# Table of maximum gap near the Fermi level and defect formation energy for sulfur vacancies

For this table I ran Quantum ESPRESSO 7.5 with PBEsol on 9 sulfur vacancies and took their maximum gap near the Fermi level and defect formation energy from the output.

| crystal | crystal structure | defect | max. gap near the Fermi level (eV) | defect formation energy (eV) |
|---|---|---|---|---|
| Mg3Zn5S8 | Pm | S vacancy (site 6 of 8), cell of 31 atoms | 1.47 | 3.9 |
| MgZn3Se2S2 | Amm2 | S vacancy, cell of 31 atoms | 1.84 | 3.7 |
| Zn2SeS | Cm | S vacancy (site 1 of 3), cell of 35 atoms | 1.86 | 3.6 |
| Zn2GaCuS4 | I-42m | S vacancy, cell of 31 atoms | 1.21 | 3.3 |
| MoS2 | – | S vacancy, sheet, cell of 35 atoms | 1.04 | 3.1 |
| CdS | zinc blende | S vacancy, cell of 31 atoms | 1.78 | 2.8 |
| Cd5Te2SeS2 | R3m | S vacancy (site 1 of 2), cell of 29 atoms | 0.27 | 2.7 |
| Ag3AsS3 | R3c | S vacancy, cell of 27 atoms | 0.78 | 1.4 |
| Sb2TeSeS | – | S vacancy, sheet, cell of 34 atoms | 0.46 | 1.4 |

The S vacancy in Zn2SeS comes out on top in maximum gap near the Fermi level at 1.86 eV, while the S vacancy in Cd5Te2SeS2 sits at the bottom with 0.27 eV. I see a general trend: a larger maximum gap near the Fermi level usually comes with a higher defect formation energy.

One case that goes against this is the S vacancy in Zn2SeS and the S vacancy in Mg3Zn5S8: the S vacancy in Zn2SeS has the larger maximum gap near the Fermi level of the two (1.86 eV against 1.47 eV), yet its defect formation energy of 3.6 eV is lower than the 3.9 eV of the S vacancy in Mg3Zn5S8. I averaged the maximum gap near the Fermi level separately: 1.59 eV for the 4 crystals that contain zinc, and 0.87 eV for the rest.

All defects here are neutral. I computed their energies with atoms exchanged with the pure elements.